# Crystals of space group P-1: minimum optical phonon frequency and bulk modulus

This table brings together 6 crystals of space group P-1 and reports their minimum optical phonon frequency and bulk modulus, which we compute with PET-MAD-S 1.6+D3(BJ) in UPET. We derive the mean atomic mass from the formula rather than from the calculations.

| crystal | mean atomic mass (u) | min. optical phonon at Γ (cm⁻¹) | bulk modulus (GPa) |
|---|---|---|---|
| HgH4C3NF2 | 26.61 | 39.96 | 26 |
| Re3S4Cl | 90.29 | 61.13 | 33 |
| HgH4C3I2N | 46.22 | 19.91 | 10 |
| SnAs2H22C16Br6F2 | 20.41 | 27.79 | 9 |
| H6Se4C13 | 20.79 | 19.04 | 10 |
| Bi6Te3Se4S2 | 134.45 | 42.50 | 34 |

The bulk modulus ranges from 9 GPa for SnAs2H22C16Br6F2 to 34 GPa for Bi6Te3Se4S2. As a rule, the crystals with the higher bulk modulus also show the higher mean atomic mass. Compare HgH4C3NF2 with HgH4C3I2N: the bulk modulus of HgH4C3NF2, 26 GPa, exceeds that of HgH4C3I2N, 10 GPa, yet the mean atomic mass of HgH4C3NF2, 26.61 u, is lower than the 46.22 u of HgH4C3I2N.